**Calculated volume per atom and density of crystals that contain silver**

I used VASP 6.6.1 with r2SCAN to calculate the volume per atom and density for 9 crystals that contain silver. The table gives the values I obtained. Unlike the other columns, the mean atomic mass comes from the formula and not from the calculations.

| crystal | volume per atom (Å³) | mean atomic mass (u) | density (g/cm³) |
|---|---|---|---|
| Cs2InAgBr6 (Fm-3m) | 33.886 | 97 | 4.743 |
| GaAgTe2 (R3m) | 31.265 | 108 | 5.747 |
| ScGaAg2S4 (I-42m) | 22.795 | 57 | 4.176 |
| Ag3Sn (Pmmn) | 18.846 | 111 | 9.743 |
| VAg3 (Cu3Au type) | 17.319 | 94 | 8.978 |
| AlAg (P4/mmm) | 16.527 | 67 | 6.774 |
| KAg2BN2 (I4/mmm) | 15.114 | 49 | 5.377 |
| ZnAgRe2 (P4/mmm) | 15.021 | 136 | 15.080 |
| GaCd2AgO4 (I-42m) | 14.961 | 58 | 6.471 |

Crystals with a higher mean atomic mass mostly have a higher density as well, though this is a tendency and not a strict rule. I noticed at least one case that does not fit. With 97 u, the mean atomic mass of Cs2InAgBr6 is higher than the 58 u of GaCd2AgO4, but the density of Cs2InAgBr6 is lower, at 4.743 g/cm³ against 6.471 g/cm³. I found that Cs2InAgBr6 is the less dense crystal even though its atoms are heavier than those of GaCd2AgO4. This is because each atom in Cs2InAgBr6 takes up 33.886 Å³, while in GaCd2AgO4 it takes up 14.961 Å³. As density is mean atomic mass over volume per atom, the extra room is the reason. At the top of the range for density is ZnAgRe2 with 15.080 g/cm³, and at the bottom is ScGaAg2S4 with 4.176 g/cm³.